Crystals of space group I4/mmm, calculated volume per atom and density

I calculated the volume per atom and density for 15 crystals of space group I4/mmm with SevenNet-l3i5+D3(BJ), using SevenNet 0.13.0, and list the results below. Unlike the other columns, the mean atomic mass is fixed by the formula.

| crystal | volume per atom (Å³) | density (g/cm³) | mean atomic mass (u) |
|---|---|---|---|
| HgF | 18.847 | 9.7 | 110 |
| Cs2SnI4Cl2 | 39.767 | 4.5 | 107 |
| Cs2NaLaBr2Cl4 | 34.828 | 3.5 | 73 |
| Cs2NiO2 | 26.412 | 4.5 | 71 |
| BaS2 | 26.982 | 4.1 | 67 |
| Ta2O5 | 19.127 | 5.5 | 63 |
| BaO2 | 16.916 | 5.5 | 56 |
| Na2La2Zr3O10 | 14.803 | 5.0 | 45 |
| Sr2ScNbO6 | 13.501 | 5.0 | 41 |
| SrO2 | 14.005 | 4.7 | 40 |
| Na2La2Ti3O10 | 12.425 | 4.9 | 37 |
| K2MnF4 | 16.865 | 2.9 | 30 |
| Li2MgNb2O7 | 11.652 | 4.0 | 28 |
| Sc4AlN5 | 10.720 | 4.3 | 28 |
| Na5Cl4F | 21.949 | 2.1 | 28 |

At the top end of volume per atom is Cs2SnI4Cl2 with 39.767 Å³. At the bottom end is Sc4AlN5 with 10.720 Å³. Where the mean atomic mass is higher, the volume per atom tends to be larger too. The tendency does not hold for Na2La2Zr3O10 and Na5Cl4F. Although Na2La2Zr3O10 has the higher mean atomic mass, 45 u compared with 28 u, its volume per atom of 14.803 Å³ is smaller than the 21.949 Å³ of Na5Cl4F. Mean volume per atom: 33.669 Å³ for the 3 crystals that contain caesium, 16.483 Å³ for the rest.